The table below lists the gap between filled and empty levels, defect formation energy and maximum shift of a host atom of 9 point defects in crystals that contain zinc, which I calculated with WC in SIESTA.

```json
[
  {"crystal": "InGaZnO4", "crystal structure": "R3m", "defect": "H interstitial, cell of 29 atoms", "gap between filled and empty levels (eV)": 0.00, "defect formation energy (eV)": 0.753, "max. shift of a host atom (Å)": 0.383},
  {"crystal": "Zn5TeC2", "crystal structure": "P-62m", "defect": "Zn vacancy (site 2 of 2), −2% biaxial strain in the (0001) plane, cell of 23 atoms", "gap between filled and empty levels (eV)": 0.00, "defect formation energy (eV)": 2.176, "max. shift of a host atom (Å)": 0.419},
  {"crystal": "MgZnO2", "crystal structure": "P4/mmm", "defect": "Mg-on-Zn antisite, −0.75% biaxial strain in the (001) plane, cell of 32 atoms", "gap between filled and empty levels (eV)": 1.98, "defect formation energy (eV)": -2.670, "max. shift of a host atom (Å)": 0.027},
  {"crystal": "Zn2SeS", "crystal structure": "Cm", "defect": "S vacancy (site 1 of 3), cell of 35 atoms", "gap between filled and empty levels (eV)": 1.96, "defect formation energy (eV)": 3.873, "max. shift of a host atom (Å)": 0.661},
  {"crystal": "Mg2ZnCdTe4", "crystal structure": "Cm", "defect": "Te vacancy (next to 3 Mg and 1 Zn), cell of 31 atoms", "gap between filled and empty levels (eV)": 1.30, "defect formation energy (eV)": 3.242, "max. shift of a host atom (Å)": 0.792},
  {"crystal": "Mg3Zn2CdO6", "crystal structure": "P3m1", "defect": "Cd-on-Zn antisite (site 1 of 2), cell of 36 atoms", "gap between filled and empty levels (eV)": 0.90, "defect formation energy (eV)": 1.062, "max. shift of a host atom (Å)": 0.193},
  {"crystal": "MgZn2O3", "crystal structure": "C2/m", "defect": "Zn vacancy (site 2 of 2), cell of 23 atoms", "gap between filled and empty levels (eV)": 0.00, "defect formation energy (eV)": 4.924, "max. shift of a host atom (Å)": 0.129},
  {"crystal": "ZnGeCl6", "crystal structure": "–", "defect": "Zn vacancy, sheet, cell of 31 atoms", "gap between filled and empty levels (eV)": 0.06, "defect formation energy (eV)": 5.304, "max. shift of a host atom (Å)": 0.044},
  {"crystal": "Zn2SiO4", "crystal structure": "I-42d", "defect": "Li interstitial, cell of 29 atoms", "gap between filled and empty levels (eV)": 0.00, "defect formation energy (eV)": 0.614, "max. shift of a host atom (Å)": 0.281}
]
```

I find the highest defect formation energy for the Zn vacancy in ZnGeCl6, at 5.304 eV, and the lowest for the Mg-on-Zn antisite in MgZnO2, at -2.670 eV. If there is a connection between defect formation energy and maximum shift of a host atom in these crystals, the table does not show it clearly. Splitting the table into the 5 crystals that contain oxygen and the rest, I find mean values of defect formation energy of 0.937 eV and 3.649 eV.